Using Quantum ESPRESSO, we computed the band gap and formation energy of 12 crystals of space group C2 at the LDA level. The results are listed in the table. The mean atomic mass is determined by the composition and is therefore not an outcome of the calculations.

| crystal | band gap (eV) | mean atomic mass (u) | formation energy (eV/atom) |
|---|---|---|---|
| TiSi3O8 | 4.58 | 21.7 | -3.146 |
| LaY2ScSi4O14 | 4.70 | 31.7 | -3.561 |
| V2ZnCdO7 | 2.24 | 35.6 | -2.237 |
| Si11Sn | 0.38 | 35.6 | 0.040 |
| Sc2AlGa2InN6 | 2.16 | 37.9 | -1.085 |
| Cu2NCl | 0.00 | 44.1 | 0.139 |
| ZrHf2Si2SnO12 | 3.82 | 45.3 | -3.026 |
| TaGaO4 | 3.33 | 52.4 | -2.618 |
| Cu2BrN | 0.00 | 55.3 | 0.238 |
| TaNb2CN2 | 0.00 | 67.8 | -1.161 |
| W2MoSi3Ge3 | 0.00 | 85.1 | -0.204 |
| In3As2P | 0.00 | 87.5 | -0.203 |

Separating the 5 crystals that contain oxygen from the rest gives mean values of the band gap of 3.73 eV and 0.36 eV, respectively. In general, the formation energy decreases as the band gap increases, so that a larger band gap mostly goes with a lower formation energy. Comparing Si11Sn and TaNb2CN2 shows a deviation from this behaviour, since Si11Sn combines a larger band gap (0.38 eV against 0.00 eV) with a formation energy that is higher (0.040 eV/atom against -1.161 eV/atom). With LDA, calculated band gaps usually fall below the measured ones.